**Calculated formation energy, volume per atom and density for crystals of space group I-42d**

Below are formation energy, volume per atom and density of 9 crystals of space group I-42d. None of the values is measured. They were computed in MACE 0.3.16 with MACE-MPA-0. The mean atomic mass column needs no calculation. The formula alone fixes it.

```
crystal  formation energy (eV/atom)  volume per atom (Å³)  density (g/cm³)  mean atomic mass (u)
SiO2                         −2.983                 15.80              2.1                  20.0
CuBO2                        −1.478                  8.46              5.2                  26.6
AlCuS2                       −0.821                 18.82              3.4                  38.7
VS2                          −0.616                 24.57              2.6                  38.4
CuInS2                       −0.493                 21.93              4.6                  60.6
Lu2SnTe                      −0.417                 40.02              6.2                 149.1
CuBS2                        −0.345                 14.30              4.0                  34.6
BeSnP2                       −0.240                 20.01              3.9                  47.4
ZnSnSb2                      −0.060                 32.19              5.5                 106.9
```

The trend is positive. A larger volume per atom usually comes with a higher mean atomic mass. VS2 goes against this trend. Its volume per atom is larger than that of BeSnP2, 24.57 Å³ against 20.01 Å³. Yet its mean atomic mass is lower, 38.4 u against 47.4 u. No crystal here exceeds Lu2SnTe in volume per atom, at 40.02 Å³. None falls below CuBO2, at 8.46 Å³.